# Density and lattice parameter a of crystals of space group P6/mmm that contain gold, calculated values

The following table reports calculated density and lattice parameter a for 9 crystals of space group P6/mmm that contain gold. The calculations were made with r2SCAN, and the unnamed code was used throughout.

```
crystal,density (g/cm³),a (Å)
CsAu2,8.8,4.69
In2Ni3Au,10.0,5.14
Ni3AuSn2,10.2,5.23
SrGa2Au3,11.0,5.96
NaAu2,12.1,4.85
RbAu5,13.5,5.84
RbSrAu10,13.7,5.72
BaAu5,14.0,5.83
ThAu2,15.2,4.76
```

The values of the density and those of the lattice parameter a vary independently of one another, as far as this table shows.